### Computed density, volume per atom, c-axis product of resistivity and mean free path and formation energy of crystals that contain titanium

The table lists 11 crystals that contain titanium together with their density, volume per atom, c-axis product of resistivity and mean free path and formation energy, calculated with PBEsol in VASP.

| crystal | structure | density (g/cm³) | volume per atom (Å³) | c-axis product of resistivity and mean free path (×10⁻¹⁶ Ω m²) | formation energy (eV/atom) |
|---|---|---|---|---|---|
| Ti2MoCN2 | P3m1 | 6.6 | 9.646 | 9.273 | -1.21 |
| TiAgS2 | P-3m1 | 5.5 | 16.695 | 43.257 | -0.92 |
| TiTa2Mo3 | P4/mmm | 12.0 | 16.026 | 6.071 | -0.13 |
| ZrHfTiN3 | I4mm | 9.1 | 10.948 | 16.403 | -1.93 |
| HfTiC2 | P4/mmm | 9.3 | 11.159 | 24.345 | -0.91 |
| Ti2VFe3 | P-3m1 | 7.2 | 12.017 | 9.108 | -0.36 |
| TiCu2 | P6/mmm | 7.6 | 12.792 | 6.153 | -0.12 |
| Ti2PtRh | P4/mmm | 11.0 | 14.925 | 6.388 | -0.78 |
| TiFe | CsCl type | 7.0 | 12.351 | 19.613 | -0.48 |
| HfTi2N3 | I4/mmm | 8.6 | 10.120 | 20.285 | -1.94 |
| Ti2Mo2CN | I-4m2 | 7.0 | 12.382 | 11.766 | -0.69 |

The formation energy and the c-axis product of resistivity and mean free path tend to move in opposite directions across the table. A counterexample is provided by HfTiC2 and ZrHfTiN3. The formation energy is -0.91 eV/atom for HfTiC2 and -1.93 eV/atom for ZrHfTiN3, so that of HfTiC2 is higher. The c-axis product of resistivity and mean free path is 24.345 ×10⁻¹⁶ Ω m² for HfTiC2 and 16.403 ×10⁻¹⁶ Ω m² for ZrHfTiN3, so that of HfTiC2 is larger. The c-axis product of resistivity and mean free path ranges from 6.071 ×10⁻¹⁶ Ω m² for TiTa2Mo3 to 43.257 ×10⁻¹⁶ Ω m² for TiAgS2.